# On the band gaps of crystals of space group Pmn2_1

This section turns to 6 crystals of space group Pmn2_1, whose band gaps were computed with SCAN as implemented in VASP and are listed in the table that follows. The calculations start from crystal structures that had already been relaxed with PBE+D3(BJ). The column of mean atomic masses stands apart from the rest, as these values follow from the formula rather than from the calculations.

| crystal | band gap (eV) | mean atomic mass (u) |
|---|---|---|
| VReTeS3 | 0.365 | 76.8 |
| Sn2BrN | 0.355 | 82.8 |
| W2SeS3 | 1.027 | 90.5 |
| NbBiSe4 | 0.000 | 103.0 |
| NbBiTe3Se | 0.000 | 127.3 |
| NbBiTe4 | 0.000 | 135.4 |

The band gap and the mean atomic mass tend to run in opposite directions here: a larger band gap usually goes together with a lower mean atomic mass. An exception can be seen in W2SeS3 compared with VReTeS3, since W2SeS3 has a larger band gap (1.027 eV as opposed to 0.365 eV) but a higher mean atomic mass (90.5 u as opposed to 76.8 u).